Films that contain zinc: minimum direct gap and electron affinity

Below you will find 9 films that contain zinc, each with its minimum direct gap and electron affinity as calculated in the unnamed plane-wave code with PBE.

| crystal | crystal structure | film | minimum direct gap (eV) | electron affinity (eV) |
|---|---|---|---|---|
| Mg2ZnHgO4(010) | Amm2 | 15.9 Å | 0.61 | 5.088 |
| Li5Zn7Ag2P7(110) | – | 14 Å, Ag at the surface | 0.58 | 3.953 |
| ZnSnN2(100) | Pca2_1 | 8.9 Å | 0.36 | 4.841 |
| Mg3ZnO4(11-20) | R-3m | 6.0 Å | 1.44 | 3.383 |
| Mg2Zn3SnSe3S3(10-10) | P31m | 6.0 Å | 1.57 | 3.593 |
| Zn3Cd2Te2S3(11-20) | R3m | 4.2 Å | 2.34 | 3.399 |
| ZnCd4Te5(100) | Imm2 | 9.2 Å | 1.44 | 3.867 |
| Zn2SeS(11-20) | – | 8 Å, S at the surface | 2.15 | 3.883 |
| InGaZnO4(11-20) | R3m | 8.4 Å | 1.44 | 4.761 |

As a rough guide, the crystals whose electron affinity is larger are mostly the ones whose minimum direct gap is smaller. Compare Zn2SeS(11-20) with Mg3ZnO4(11-20): the electron affinity is 3.883 eV for Zn2SeS(11-20) and 3.383 eV for Mg3ZnO4(11-20), so Zn2SeS(11-20) has the larger electron affinity. Even so, its minimum direct gap of 2.15 eV is larger than the 1.44 eV of Mg3ZnO4(11-20). The electron affinity is largest for Mg2ZnHgO4(010) (5.088 eV) and smallest for Mg3ZnO4(11-20) (3.383 eV).